The following table contains calculated formation energy, minimum direct gap, mean nearest-neighbour distance and density for 13 crystals that contain gallium. The calculations were done with PBE in SIESTA 5.4.2. As is usual for PBE, the volumes are likely slightly too large and the densities correspondingly slightly too low.

| crystal | structure | formation energy (eV/atom) | minimum direct gap (eV) | mean nearest-neighbour distance (Å) | density (g/cm³) |
|---|---|---|---|---|---|
| AlGaAg2S4 | I-4 | −0.6623 | 1.51 | 2.371 | 4.11 |
| Mg3GaInO6 | R3m | −2.2445 | 2.05 | 2.004 | 4.30 |
| Al6GaAs7 | I-4m2 | −0.4941 | 1.50 | 2.491 | 3.76 |
| Al2GaIn3As3P3 | Cm | −0.3587 | 0.86 | 2.464 | 4.30 |
| AlGa4InP6 | Cm | −0.4059 | 1.26 | 2.407 | 3.80 |
| Na3GaO3 | C2/m | −1.6343 | 2.42 | 2.056 | 3.11 |
| Ga2PCl | Pmn2_1 | −0.4456 | 0.72 | 2.461 | 3.89 |
| ScGaN2 | P-4m2 | −1.1347 | 2.65 | 2.037 | 4.44 |
| GaInP2 | P-4m2 | −0.3016 | 0.85 | 2.478 | 4.28 |
| AlGaCu2S4 | I-4 | −0.7103 | 1.29 | 2.310 | 3.78 |
| YGaN2 | R-3m | −0.9847 | 1.57 | 2.286 | 6.27 |
| K3GaO3 | C2/m | −1.6616 | 2.59 | 2.232 | 2.99 |
| Sc2Ga2SiO8 | C2/m | −2.6463 | 2.99 | 1.869 | 4.13 |

In this set, the minimum direct gap is largest for Sc2Ga2SiO8 and smallest for Ga2PCl. Looking at the minimum direct gaps and formation energies together, a larger minimum direct gap is mostly accompanied by a lower formation energy. This does not hold for ScGaN2 and Mg3GaInO6. Although the minimum direct gap of ScGaN2 is larger (2.65 eV compared with 2.05 eV), its formation energy of −1.1347 eV/atom is higher than the −2.2445 eV/atom of Mg3GaInO6. A similar departure occurs for Al2GaIn3As3P3 relative to Ga2PCl: the minimum direct gap is larger for Al2GaIn3As3P3 (0.86 eV versus 0.72 eV), but the formation energy is higher for Al2GaIn3As3P3 (−0.3587 eV/atom versus −0.4456 eV/atom).